# Computed values: substitution energy and change in volume per atom of selenium-doped crystals that contain arsenic

Calculations with PBEsol in GPAW gave the substitution energy and change in volume per atom of 18 selenium-doped crystals that contain arsenic. These values are collected in the table.

| crystal | crystal structure | defect | substitution energy (eV) | change in volume (%) |
|---|---|---|---|---|
| In3AsP2 | P-3m1 | Se-doped, cell of 24 atoms | -1.032 | 1.265 |
| Ga5BAs6 | Pmm2 | Se-doped, cell of 24 atoms | 0.164 | 1.219 |
| Ga3Sb2As | I-4m2 | Se-doped, cell of 30 atoms | 0.052 | 1.181 |
| Al3SbAsP | P3m1 | Se-doped, cell of 24 atoms | 0.356 | 1.151 |
| B3BiSbAs | P3m1 | Se-doped, cell of 24 atoms | 1.234 | 1.006 |
| AlInAs2 | P-4m2 | Se-doped, cell of 32 atoms | 0.331 | 0.945 |
| Al2InAsP2 | P3m1 | Se-doped, cell of 24 atoms | 0.397 | 0.936 |
| AlGa2As3 | Imm2 | Se-doped, −1% biaxial strain in the (001) plane, cell of 30 atoms | 0.373 | 0.788 |
| B6As | R-3m | Se-doped, cell of 28 atoms | 1.404 | 0.546 |
| CdGeAsP | R3m | Se-doped, cell of 28 atoms | -0.920 | 0.485 |
| Al2SbAs | P-4m2 | Se-doped, cell of 32 atoms | 0.349 | 0.164 |
| Sr3Ge2As4 | P2_1/c | Se-doped, cell of 36 atoms | -0.808 | -0.096 |
| Ca2AsCl | P3m1 | Se-doped, cell of 36 atoms | 1.792 | -0.141 |
| Al2AsP | R3m | Se-doped, cell of 52 atoms | 0.033 | -0.280 |
| Al2Ga2SbAs3 | Pmm2 | Se-doped, cell of 32 atoms | -0.296 | -0.372 |
| Na2Mg2SbAs | Pmma | Se-doped, cell of 24 atoms | -0.474 | -0.883 |
| Al4SbAs3 | P-43m | Se-doped, cell of 32 atoms | -0.521 | -1.740 |
| TaCd2SbAs4 | Pmm2 | Se-doped, cell of 32 atoms | -0.679 | -1.877 |

Knowing the change in volume per atom of a crystal in this table says little about its substitution energy. For Se-doped In3AsP2, the change in volume per atom is 1.265 %. No other crystal here reaches that. At the other end stands Se-doped TaCd2SbAs4, with -1.877 %. Defect energies refer to exchange of atoms with the pure elements. The defects are neutral.